Using SIESTA with PBE, we computed effective electron mass, effective hole mass and band gap for 13 crystals that contain silicon. The values follow. The geometries come from an earlier PBEsol relaxation. The mean atomic mass is taken from the formula rather than computed.

```
crystal	structure	electron mass (mₑ)	hole mass (mₑ)	band gap (eV)	mean atomic mass (u)
Hf3SiO8	C2/m	0.68	2.38	2.69	57.6
Si2GeSnO8	P3m1	0.68	2.16	3.05	31.3
LuYSi2O7	C2	0.50	2.67	4.91	39.3
CaLi2SiO4	I-42m	0.49	2.18	5.51	18.3
Hf2SiGeO8	Pm	0.47	1.81	2.48	48.8
SnSiO4	P2	0.47	4.75	2.15	35.1
Si2PbN4	P2_1/m	0.43	1.43	0.99	45.6
Hf2SiGeO8	Immm	0.40	1.67	1.47	48.8
HfSi2GeO8	Pmm2	0.40	1.60	2.67	36.3
Si7GeC8	P3m1	0.36	0.63	1.96	22.8
Si5Ge6Sn	P-4m2	0.30	0.13	0.37	57.9
Si8Sn3C	Cm	0.28	0.27	0.31	49.4
SiGe2SnO8	Pm	0.25	1.40	1.55	35.0
```

- A larger effective hole mass mostly goes with a larger effective electron mass.
- One case against the tendency is SnSiO4 versus Si2GeSnO8: effective hole mass 4.75 mₑ against 2.16 mₑ, but effective electron mass 0.47 mₑ against 0.68 mₑ, so the effective electron mass of SnSiO4 is smaller.
- With almost equal effective hole masses of 2.16 mₑ and 2.18 mₑ, Si2GeSnO8 and CaLi2SiO4 still differ clearly in effective electron mass: 0.68 mₑ against 0.49 mₑ.